### Minimum direct gaps for a set of crystals that contain scandium

Calculations with RPBE in Elk gave the minimum direct gaps of 6 crystals that contain scandium, which are collected in this table. Before these calculations, all structures had been relaxed with PBEsol. The mean atomic mass in the table was not a result of the calculations but followed from the formula.

```
crystal,structure,mean atomic mass (u),minimum direct gap (eV)
Sc6InN7,R-3m,34.5,1.2
YSc2GaN4,P2/m,38.1,0.6
ScF3,P-3m1,25.5,5.8
ScAuO2,P6_3/mmc,68.5,2.0
YSc2AlN4,P2/m,32.7,0.3
YSc2InN4,P2/m,43.7,0.8
```

Within this table, no clear connection was found between the mean atomic mass of a crystal and its minimum direct gap. The series YSc2AlN4 0.3 eV, YSc2GaN4 0.6 eV, YSc2InN4 0.8 eV differed in one element only, taken from successive rows of one group. Each step down gave a higher minimum direct gap. The calculated minimum direct gap was largest for ScF3 (5.8 eV) and smallest for YSc2AlN4 (0.3 eV).